Using GPAW 26.7.0 with PBE0@PBE, gap between filled and empty levels and maximum atomic spin moment were calculated for 7 point defects in crystals that contain gallium. The table gives the results. The crystal structures were relaxed beforehand with PBEsol.

| crystal | crystal structure | defect | gap between filled and empty levels (eV) | max. spin moment of an atom (μB) |
|---|---|---|---|---|
| AlGa2BN4 | Pm | B vacancy, cell of 31 atoms | 1.69 | 0.240 |
| AlGaCl6 | – | Pb-doped, sheet, cell of 32 atoms | 1.47 | 0.198 |
| BaGaBH2O3 | P6_3/m | 25% Ge | 1.91 | 0.139 |
| AlGaO3 | R-3 | 16.7% N | 2.66 | 0.274 |
| Al3GaO6 | Cm | P-doped, cell of 30 atoms | 1.93 | 0.234 |
| GaS | – | Zn-doped, sheet, cell of 36 atoms | 1.51 | 0.134 |
| Al2GaInO6 | R3 | 16.7% N | 2.39 | 0.264 |

Crystals with a larger gap between filled and empty levels mostly have a larger maximum atomic spin moment as well, though not in every case. Not every pair fits. BaGaBH2O3 with 25% Ge has 1.91 eV for the gap between filled and empty levels and the B vacancy in AlGa2BN4 has 1.69 eV, but the maximum atomic spin moment of BaGaBH2O3 with 25% Ge (0.139 μB) is smaller than that of the B vacancy in AlGa2BN4 (0.240 μB).